# Point defects in crystals that contain molybdenum: calculated outward shift of the neighbours, defect formation energy and maximum gap near the Fermi level

We calculated the outward shift of the neighbours, defect formation energy and maximum gap near the Fermi level of 16 point defects in crystals that contain molybdenum at the rev-vdW-DF2 level with VASP. The values are listed in the table below.

<table>
<tr><th>crystal</th><th>crystal structure</th><th>defect</th><th>mean outward shift of neighbours (Å)</th><th>defect formation energy (eV)</th><th>max. gap near the Fermi level (eV)</th></tr>
<tr><td>WMo3Te8</td><td>P-6m2</td><td>Te vacancy (site 2 of 4), cell of 35 atoms</td><td>0.5</td><td>2.33</td><td>0.3</td></tr>
<tr><td>WMo3Te6Se2</td><td>P3m1</td><td>Te-on-Se antisite (site 1 of 2), cell of 36 atoms</td><td>0.1</td><td>0.49</td><td>0.4</td></tr>
<tr><td>WMo3Te2Se6</td><td>P3m1</td><td>Te-on-Se antisite (site 3 of 6), cell of 36 atoms</td><td>0.1</td><td>0.68</td><td>0.6</td></tr>
<tr><td>W2Mo2Te5S3</td><td>Pm</td><td>Te-on-S antisite (site 2 of 3), cell of 24 atoms</td><td>0.1</td><td>1.18</td><td>0.4</td></tr>
<tr><td>WMoSe3S</td><td>P3m1</td><td>S vacancy (next to 3 Mo), cell of 35 atoms</td><td>0.0</td><td>3.42</td><td>0.3</td></tr>
<tr><td>W2Mo2SeS7</td><td>P3m1</td><td>S vacancy (site 2 of 7), cell of 35 atoms</td><td>0.0</td><td>3.23</td><td>0.4</td></tr>
<tr><td>Mo4Se7S</td><td>P3m1</td><td>Se vacancy (site 1 of 7), cell of 35 atoms</td><td>0.0</td><td>2.89</td><td>0.3</td></tr>
<tr><td>WMoTe2Se2</td><td>P3m1</td><td>Se-on-Te antisite (next to 3 Mo), cell of 24 atoms</td><td>0.0</td><td>−0.70</td><td>0.6</td></tr>
<tr><td>WMo3S8</td><td>Pmm2</td><td>S vacancy (site 1 of 4), cell of 23 atoms</td><td>0.0</td><td>3.36</td><td>0.4</td></tr>
<tr><td>MoTeSe</td><td>P-6m2</td><td>Se-on-Te antisite, cell of 24 atoms</td><td>0.0</td><td>−0.71</td><td>0.6</td></tr>
<tr><td>WMoSe4</td><td>P-6m2</td><td>Mo vacancy, cell of 23 atoms</td><td>−0.1</td><td>5.08</td><td>0.3</td></tr>
<tr><td>WMoTe4</td><td>Pmma</td><td>Te vacancy (next to 2 Mo and 1 W), cell of 23 atoms</td><td>−0.1</td><td>2.89</td><td>0.2</td></tr>
<tr><td>WMo3Te3Se5</td><td>P3m1</td><td>Se vacancy (site 2 of 5), cell of 35 atoms</td><td>−0.1</td><td>3.23</td><td>0.3</td></tr>
<tr><td>MoTe2</td><td>P6_3/mmc</td><td>Mo-on-Te antisite, cell of 24 atoms</td><td>−0.2</td><td>3.77</td><td>0.3</td></tr>
<tr><td>WMoTe3Se</td><td>P3m1</td><td>W-on-Se antisite, cell of 24 atoms</td><td>−0.2</td><td>5.28</td><td>0.3</td></tr>
<tr><td>W3MoTe8</td><td>P-6m2</td><td>Te vacancy (site 3 of 4), cell of 35 atoms</td><td>−0.2</td><td>2.79</td><td>0.5</td></tr>
</table>

Across the table, the defect formation energy is highest for the W-on-Se antisite in WMoTe3Se (5.28 eV) and lowest for the Se-on-Te antisite in MoTeSe (−0.71 eV). The maximum gap near the Fermi level and the defect formation energy are inversely correlated in this set: a larger maximum gap near the Fermi level is mostly accompanied by a lower defect formation energy.

The trend does not hold for the S vacancy in WMo3S8 and the Te vacancy in WMo3Te8. The maximum gap near the Fermi level is larger for the S vacancy in WMo3S8 (0.4 eV) than for the Te vacancy in WMo3Te8 (0.3 eV), but the defect formation energy of the S vacancy in WMo3S8, 3.36 eV, is higher than the 2.33 eV of the Te vacancy in WMo3Te8. Another such case involves the S vacancy in WMoSe3S and the Te vacancy in WMoTe4. Here the S vacancy in WMoSe3S has the larger maximum gap near the Fermi level (0.3 eV versus 0.2 eV), whereas its defect formation energy (3.42 eV) is higher than that of the Te vacancy in WMoTe4 (2.89 eV).